I computed the formation energy, maximum atomic spin moment and lattice parameter a for 12 crystals of space group Im-3 that contain antimony with PBE, using VASP, and collect the results in the following table. The mean atomic mass is not a result of my calculations. It follows directly from the formula.

```
crystal    formation energy (eV/atom)  max. spin moment of an atom (μB)  a (Å)  mean atomic mass (u)
CaV4Sb12                       -0.036                              1.81   9.63                   100
NaFe4Sb12                      -0.082                              0.83   9.20                   100
KCr4Sb12                       -0.021                              2.74   9.58                   100
KFe4Sb12                       -0.092                              0.83   9.23                   101
KCo4Sb12                       -0.209                              0.00   9.20                   102
CaNi4Sb12                      -0.218                              0.00   9.31                   102
SrFe4Sb12                      -0.174                              0.59   9.22                   104
FeSb3                          -0.026                              1.00   9.18                   105
Co4SnSb12                      -0.123                              0.00   9.19                   107
BaMn4Sb12                      -0.132                              1.87   9.39                   107
BaFe4Sb12                      -0.188                              0.58   9.25                   107
LaCo4Sb12                      -0.265                              0.00   9.21                   108
```

- Crystals with a larger maximum atomic spin moment mostly have a higher formation energy as well.
- One counterexample is BaMn4Sb12 compared with NaFe4Sb12. Its maximum atomic spin moment is larger (1.87 μB versus 0.83 μB), while its formation energy is lower (-0.132 eV/atom versus -0.082 eV/atom).
- Comparing BaFe4Sb12 with Co4SnSb12 gives another exception: although BaFe4Sb12 has the larger maximum atomic spin moment, 0.58 μB against 0.00 μB, its formation energy (-0.188 eV/atom) is lower than that of Co4SnSb12 (-0.123 eV/atom).
- The formation energy ranges from -0.265 eV/atom for LaCo4Sb12 up to -0.021 eV/atom for KCr4Sb12.